The table lists elastic constant C44 and estimated Vickers hardness for 12 crystals that contain indium, calculated with MACE-MPA-0 in MACE 0.3.16.

```json
[
  {"crystal": "Al3GaInN5", "structure": "R3m", "C44 (GPa)": 74.8, "estimated Vickers hardness (GPa)": 14},
  {"crystal": "AlGaInN3", "structure": "P3m1", "C44 (GPa)": 66.8, "estimated Vickers hardness (GPa)": 12},
  {"crystal": "AlInP2", "structure": "P-4m2", "C44 (GPa)": 52.1, "estimated Vickers hardness (GPa)": 6},
  {"crystal": "AlGaIn2P4", "structure": "P-42m", "C44 (GPa)": 49.5, "estimated Vickers hardness (GPa)": 6},
  {"crystal": "In4As3P", "structure": "P-43m", "C44 (GPa)": 32.4, "estimated Vickers hardness (GPa)": 3},
  {"crystal": "Ga4InSbP4", "structure": "R3m", "C44 (GPa)": 30.9, "estimated Vickers hardness (GPa)": 5},
  {"crystal": "In8AsP7", "structure": "R3", "C44 (GPa)": 27.3, "estimated Vickers hardness (GPa)": 4},
  {"crystal": "GaIn6P7", "structure": "R3", "C44 (GPa)": 26.4, "estimated Vickers hardness (GPa)": 5},
  {"crystal": "Al6InSb5P2", "structure": "R3m", "C44 (GPa)": 21.7, "estimated Vickers hardness (GPa)": 4},
  {"crystal": "InBSb2", "structure": "P3m1", "C44 (GPa)": 20.7, "estimated Vickers hardness (GPa)": 3},
  {"crystal": "AlGaIn3As5", "structure": "R3m", "C44 (GPa)": 20.1, "estimated Vickers hardness (GPa)": 3},
  {"crystal": "GaIn6As7", "structure": "R3", "C44 (GPa)": 18.8, "estimated Vickers hardness (GPa)": 3}
]
```

- Al3GaInN5 has the highest elastic constant C44 (74.8 GPa), GaIn6As7 the lowest (18.8 GPa).
- Crystals with a higher estimated Vickers hardness mostly have a higher elastic constant C44.
- The comparison between GaIn6P7 and In4As3P breaks the pattern. The estimated Vickers hardness is 5 GPa for GaIn6P7 and 3 GPa for In4As3P, but the elastic constant C44 of GaIn6P7, 26.4 GPa, is lower than the 32.4 GPa found for In4As3P.
- The mean elastic constant C44 is 47.5 GPa among the 6 crystals that contain aluminium and 26.1 GPa among the rest.